Calculated defect formation energy, outward shift of the neighbours and maximum shift of a host atom of point defects in crystals that contain nitrogen

Listed below are 16 point defects in crystals that contain nitrogen together with their defect formation energy, outward shift of the neighbours and maximum shift of a host atom. Each value is the result of a PET-OMat-S calculation performed in UPET 0.3.1.

```
crystal     crystal structure                                                                defect  defect formation energy (eV)  mean outward shift of neighbours (Å)  max. shift of a host atom (Å)
Al5GaAs2N4               P3m1                             N vacancy (site 3 of 4), cell of 35 atoms                          2.34                                  -0.2                          0.696
ScAl2N3                  P3m1                      N-on-Al antisite (site 2 of 2), cell of 24 atoms                          8.56                                   0.0                          0.302
AlN                  wurtzite                                    N-on-Al antisite, cell of 36 atoms                         12.31                                   0.0                          0.189
Al2GaIn3N6               P3m1                            N vacancy (next to 4 Al), cell of 35 atoms                          4.02                                   0.1                          0.181
GaInN2                   P3m1                            In vacancy (site 2 of 2), cell of 31 atoms                          5.53                                   0.2                          0.175
BC2N                     Pmm2                                     N-on-B antisite, cell of 32 atoms                          5.66                                   0.1                          0.133
Sn3N4                  P6_3/m                             N vacancy (site 2 of 2), cell of 27 atoms                          0.80                                  -0.1                          0.131
Ta2NbN3                   P-6                            Ta vacancy (6-fold site), cell of 35 atoms                          3.29                                   0.1                          0.106
Sc4InN5                  R-3m                             N vacancy (site 3 of 3), cell of 29 atoms                          3.72                                   0.1                          0.091
Hf3Nb2CN4                R-3m                     Nb-on-Hf antisite (site 2 of 2), cell of 40 atoms                          1.62                                   0.0                          0.086
ScN                    I4/mmm  N vacancy, +1.6% biaxial strain in the (001) plane, cell of 31 atoms                          3.44                                   0.1                          0.084
Hf4N3                  I4/mmm                             N vacancy (site 1 of 2), cell of 34 atoms                         -0.10                                   0.0                          0.066
WMoN2                    P3m1                             N vacancy (site 2 of 4), cell of 31 atoms                          1.11                                   0.0                          0.062
HfMoN2                    P-6                     Mo-on-Hf antisite (6-fold site), cell of 36 atoms                          3.16                                   0.0                          0.056
ZrHfN2                 P4/mmm                                   Hf-on-Zr antisite, cell of 32 atoms                         -0.04                                   0.0                          0.040
Hf4CN3                  Pm-3m                                     N-on-C antisite, cell of 32 atoms                         -1.39                                   0.0                          0.032
```

Crystals with a higher defect formation energy tend to have a larger maximum shift of a host atom as well, although the relation is not strict. One departure from the trend concerns the N-on-B antisite in BC2N and the N vacancy in Al5GaAs2N4. With a defect formation energy of 5.66 eV, the N-on-B antisite in BC2N lies above the N vacancy in Al5GaAs2N4 at 2.34 eV, but its maximum shift of a host atom, 0.133 Å, is smaller than that of the N vacancy in Al5GaAs2N4, 0.696 Å. The mean maximum shift of a host atom is 0.342 Å for the 4 crystals that contain aluminium and 0.088 Å for all other crystals in the table. The defects are neutral, and each energy is referenced to the pure elements as the source or sink of the exchanged atoms.